### Crystals that contain sodium: densities of states near the Fermi level

For 12 crystals that contain sodium, densities of states near the Fermi level were calculated with LDA, using FLEUR. The results are tabulated below. Geometry came from a prior PBEsol relaxation. Unlike the other columns, mean atomic mass is fixed by the formula.

| crystal | structure | mean atomic mass (u) | DOS within 0.2 eV of the Fermi level (states/eV per atom) |
|---|---|---|---|
| NaTiO2 | R-3m | 26 | 0.49 |
| Na6GeS | P-6m2 | 30 | 0.28 |
| NaCuSi | P6_3/mmc | 38 | 0.55 |
| NaZn2 | P6/mmm | 51 | 0.34 |
| Na4MgAu | I422 | 52 | 0.40 |
| NaTiSe2 | R-3m | 57 | 0.69 |
| NaAg2 | cubic Laves | 80 | 0.27 |
| NaIn2TlC2 | P-6m2 | 80 | 0.25 |
| NaPd3 | I4/mmm | 86 | 1.15 |
| NaSn2 | Fmmm | 87 | 0.43 |
| NaAu2 | cubic Laves | 139 | 0.23 |
| NaPb3 | Cu3Au type | 161 | 0.51 |

The table gives no clear connection between mean atomic mass and density of states near the Fermi level.